Calculated density and volume per atom of crystals that contain vanadium

Below are 7 crystals that contain vanadium. Their density and volume per atom come from PBEsol calculations run in VASP. The mean atomic mass is read off the formula, so it does not depend on the calculations.

| crystal | mean atomic mass (u) | density (g/cm³) | volume per atom (Å³) |
|---|---|---|---|
| VW3 (Fm-3m) | 150.6 | 16.7 | 15.00 |
| NbVRe (Fmm2) | 110.0 | 12.2 | 14.94 |
| VRu (CsCl type) | 76.0 | 9.6 | 13.11 |
| VN (rock salt) | 32.5 | 6.4 | 8.46 |
| VSe2 (CdI2 type) | 69.6 | 6.0 | 19.11 |
| VZn7Te8 (F-43m) | 95.6 | 5.6 | 28.22 |
| VH (NiAs type) | 26.0 | 5.6 | 7.68 |

In most cases a crystal whose mean atomic mass is higher than another's also has a density that is higher. This does not hold for VZn7Te8 against VN. With 95.6 u its mean atomic mass is higher than the 32.5 u of VN, but its density is lower: 5.6 g/cm³ compared with 6.4 g/cm³. Volume per atom: 28.22 Å³ for VZn7Te8, 8.46 Å³ for VN. This explains why VZn7Te8 is the less dense of the two although its atoms are heavier. Density is mass over volume, and here the volume wins.